Crystals of three elements and their mean nearest-neighbour distance and formation energy

Listed here are 13 crystals of three elements together with their mean nearest-neighbour distance and formation energy. The calculations used PBE as implemented in VASP.

| crystal | structure | mean nearest-neighbour distance (Å) | formation energy (eV/atom) |
|---|---|---|---|
| Mo5Ge6Pb | P3m1 | 2.63 | 0.385 |
| Si2GeC | P6_3mc | 2.05 | 0.362 |
| Os2B3C | Pmn2_1 | 1.88 | 0.200 |
| Mn2Cr2C | P4/mmm | 2.02 | 0.082 |
| RbAlH4 | I-4m2 | 1.86 | -0.161 |
| Na4LiH5 | I4/mmm | 2.24 | -0.208 |
| BaSrAl8 | C2/m | 2.84 | -0.232 |
| Al2SbAs | Pca2_1 | 2.54 | -0.303 |
| Al7As4P3 | C2 | 2.41 | -0.546 |
| Pt4Si3Ge | Pm | 2.45 | -0.613 |
| Li2Au3Cl6 | C2/m | 2.37 | -0.648 |
| SnPbCl4 | Pmn2_1 | 2.77 | -1.104 |
| TaGaO4 | I4_1/amd | 1.86 | -2.326 |

Sorting the table by mean nearest-neighbour distance leaves the formation energy without any clear pattern.